# Calculated minimum direct gap and formation energy for crystals that contain lead

The table lists the minimum direct gap and formation energy of 16 crystals that contain lead, calculated with rev-vdW-DF2 in Quantum ESPRESSO 7.5. The mean atomic masses are determined by the formulas, not by the calculations.

```
crystal             minimum direct gap (eV)  mean atomic mass (u)  formation energy (eV/atom)
CaPbF4 (P4/nmm)                       4.258                  53.9                      -3.053
CdPbCl4 (P2/m)                        3.532                  76.9                      -1.235
PbICl (Pnma)                          2.757                 123.2                      -1.134
PbBr2 (R-3m)                          2.455                 122.3                      -1.133
PbBr2 (CdI2 type)                     2.423                 122.3                      -1.137
CdPb2Br6 (P3m1)                       2.202                 111.8                      -1.098
ZnPb2I6 (P3m1)                        1.683                 137.9                      -0.833
Pb8SeS7 (Fmm2)                        1.028                 122.6                      -0.616
ZnPbTe2 (P-6m2)                       0.705                 131.9                      -0.159
HgPbSeS (P3m1)                        0.447                 129.7                      -0.266
PbBi2Te4 (R-3m)                       0.441                 162.2                      -0.276
SnPbTe2 (Pmn2_1)                      0.382                 145.3                      -0.353
Ge3PbSe2S2 (Imm2)                     0.380                  80.9                      -0.345
Pb4Se3S (P4/mmm)                      0.314                 137.2                      -0.589
Pb4As2Te2S5 (R-3m)                    0.209                 107.2                      -0.431
PbBi2Sb2Te7 (P3m1)                    0.208                 146.8                      -0.209
```

The formation energy ranges from -3.053 eV/atom for CaPbF4 to -0.159 eV/atom for ZnPbTe2. Sorted by minimum direct gap, the crystals fall roughly into the reverse order by formation energy. A larger minimum direct gap usually comes with a lower formation energy. Compare ZnPbTe2 (minimum direct gap 0.705 eV, formation energy -0.159 eV/atom) with Pb4As2Te2S5 (minimum direct gap 0.209 eV, formation energy -0.431 eV/atom). The minimum direct gap is larger for ZnPbTe2, but the formation energy is higher, contrary to the tendency. Among the 5 crystals that contain tellurium, the formation energy averages -0.286 eV/atom, and among the others it averages -1.040 eV/atom. Calculations of this kind do not show whether all of these crystals can be made. Some of them exist only on paper.